### Crystals of space group Fmm2 that contain oxygen: band gap and density

Calculations with r2SCAN in VASP 6.6.1 were carried out for 11 crystals of space group Fmm2 that contain oxygen, and the resulting band gap and density are tabulated below.

```json
[
  {"crystal": "Lu3GeN3O2", "band gap (eV)": 3.011, "density (g/cm³)": 10.35},
  {"crystal": "La3GeN3O2", "band gap (eV)": 2.302, "density (g/cm³)": 7.04},
  {"crystal": "Y3GeN3O2", "band gap (eV)": 2.724, "density (g/cm³)": 6.06},
  {"crystal": "Ba3Ti2O7", "band gap (eV)": 2.570, "density (g/cm³)": 5.97},
  {"crystal": "HfSi2SnO8", "band gap (eV)": 4.124, "density (g/cm³)": 2.88},
  {"crystal": "HfSi3O8", "band gap (eV)": 5.431, "density (g/cm³)": 2.67},
  {"crystal": "Si3SnO8", "band gap (eV)": 4.225, "density (g/cm³)": 2.30},
  {"crystal": "Si3GeO8", "band gap (eV)": 5.505, "density (g/cm³)": 2.15},
  {"crystal": "ZrSi3O8", "band gap (eV)": 5.409, "density (g/cm³)": 2.05},
  {"crystal": "Si3CO8", "band gap (eV)": 6.007, "density (g/cm³)": 2.01},
  {"crystal": "TiSi3O8", "band gap (eV)": 4.725, "density (g/cm³)": 1.87}
]
```

Crystals with a larger band gap tend to have a lower density. This does not hold for Si3GeO8 and TiSi3O8. The band gap of Si3GeO8 is larger, 5.505 eV against 4.725 eV, while its density is higher, 2.15 g/cm³ against 1.87 g/cm³.